## Computed mean nearest-neighbour distances across crystals that contain tellurium

This table summarizes mean nearest-neighbour distances of 9 crystals that contain tellurium, as computed at the PBEsol level with Quantum ESPRESSO. The formula alone determines the mean atomic mass listed in the table.

\begin{tabular}{lrrr}
\hline
crystal & structure & mean atomic mass (u) & mean nearest-neighbour distance (Å) \\
\hline
Bi2TeSe2 & I-4m2 & 140.7 & 2.870 \\
Sb4Te3Se3 & P-1 & 110.7 & 2.885 \\
Ni2AgTe4 & spinel & 105.1 & 2.598 \\
Zn5CdTe6 & P31m & 100.4 & 2.640 \\
Fe2TeSeS2 & Pm & 63.7 & 2.287 \\
K2Ga2TeSO2 & Pmm2 & 51.2 & 2.228 \\
AuHgTeI & Pmma & 163.0 & 2.775 \\
Cd6Te5Se & P-3m1 & 116.0 & 2.955 \\
Cd2Hg2Te3Se & P3m1 & 136.0 & 2.755 \\
\hline
\end{tabular}

Where the mean nearest-neighbour distance is larger, the mean atomic mass is usually higher too. This does not hold for Cd6Te5Se and AuHgTeI: Cd6Te5Se has the larger mean nearest-neighbour distance (2.955 Å against 2.775 Å), but its mean atomic mass is lower (116.0 u against 163.0 u). With 2.955 Å, the mean nearest-neighbour distance of Cd6Te5Se is the largest in the set. At the other end, K2Ga2TeSO2 has 2.228 Å.

These results do not establish that every crystal listed can be made, and some are known only from calculations.